Listed here are 10 crystals of three elements with their maximum atomic spin moment and density of states near the Fermi level, all calculated with WC using GPAW. Each structure had first been relaxed with PBE.

| crystal | structure | max. spin moment of an atom (μB) | DOS within 0.2 eV of the Fermi level (states/eV per atom) |
|---|---|---|---|
| MnFe2Ni3 | P4/mmm | 2.591 | 1.1 |
| Fe2PdPt | P4mm | 2.864 | 0.8 |
| FeNiGe2 | Pmc2_1 | 1.116 | 0.8 |
| MnAlNi | P6_3/mmc | 2.837 | 0.7 |
| MgMnGe | P4/nmm | 2.094 | 0.6 |
| MnCoP | P-62m | 2.676 | 0.6 |
| MnMoN2 | P-6m2 | 2.647 | 0.5 |
| TiCr2Ge6 | C222 | 0.920 | 0.5 |
| Zn2CrTe3 | Imm2 | 3.386 | 0.4 |
| Zr2FeB2 | P4/mbm | 0.426 | 0.4 |

Judged from this table, density of states near the Fermi level and maximum atomic spin moment are not related in any obvious manner. Of the crystals listed, 3 contain germanium. Their mean maximum atomic spin moment is 1.377 μB, compared with 2.490 μB for the others.